## Crystals of space group P6_3mc that contain carbon: band gaps

Band gaps, calculated with r2SCAN in the unnamed code, for 6 crystals of space group P6_3mc that contain carbon. Values are below. Structures were relaxed beforehand with a different method, PBEsol. Mean atomic mass was taken from the chemical formula. No calculation involved.

<table>
<tr><th>crystal</th><th>band gap (eV)</th><th>mean atomic mass (u)</th></tr>
<tr><td>TiSiC2</td><td>1.2</td><td>25.0</td></tr>
<tr><td>VSiC2</td><td>0.0</td><td>25.8</td></tr>
<tr><td>ZrSiC2</td><td>0.9</td><td>35.8</td></tr>
<tr><td>NbSiC2</td><td>0.0</td><td>36.3</td></tr>
<tr><td>HfSiC2</td><td>1.3</td><td>57.6</td></tr>
<tr><td>GeSn2C</td><td>0.0</td><td>80.5</td></tr>
</table>

No clear link between band gap and mean atomic mass in this table. Band gap along one group of the periodic table: TiSiC2 1.2 eV, ZrSiC2 0.9 eV, HfSiC2 1.3 eV. No steady direction.